The 13 crystals that contain phosphorus in the table come with their volume per atom and density. These are PBEsol results from SIESTA. The mean atomic mass is not a calculated result. It follows from the formula. Whether each of these crystals can be made is an open question here. These calculations do not answer it. Some have never been made.

| crystal | structure | volume per atom (Å³) | mean atomic mass (u) | density (g/cm³) |
|---|---|---|---|---|
| Mg4PbSb2P2 | P4/mmm | 26.74 | 68 | 4.2 |
| Ca4Bi2PN | Amm2 | 25.78 | 78 | 5.0 |
| Ga6PN5 | Cm | 12.81 | 43 | 5.6 |
| AlIn3P2N2 | Cmm2 | 18.79 | 58 | 5.1 |
| BaPbP | P-6m2 | 31.24 | 125 | 6.7 |
| In3As2P | Imm2 | 27.57 | 88 | 5.3 |
| TaP | NiAs type | 15.41 | 106 | 11.4 |
| Si5GeP8 | Pm | 20.70 | 33 | 2.6 |
| SrPbP | P-6m2 | 28.57 | 109 | 6.3 |
| BaSrPCl | P4/mmm | 30.40 | 73 | 4.0 |
| KP2 | cubic Laves | 19.41 | 34 | 2.9 |
| VCrP2 | Imm2 | 12.48 | 41 | 5.5 |
| MgGeP2 | P-4m2 | 22.30 | 40 | 3.0 |

The mean atomic mass tends to follow the density. Higher values of one mostly come with higher values of the other. Compare Ga6PN5 (density 5.6 g/cm³, mean atomic mass 43 u) with Ca4Bi2PN (density 5.0 g/cm³, mean atomic mass 78 u). Here the crystal with the higher density has the lower mean atomic mass. Density is the mean atomic mass divided by the volume per atom. For Ca4Bi2PN, the mean atomic mass is larger than for Ga6PN5. But the volume per atom is also larger: 25.78 Å³ against 12.81 Å³. That difference in volume is why Ca4Bi2PN ends up less dense. The highest density in the table belongs to TaP, at 11.4 g/cm³. The lowest belongs to Si5GeP8, at 2.6 g/cm³.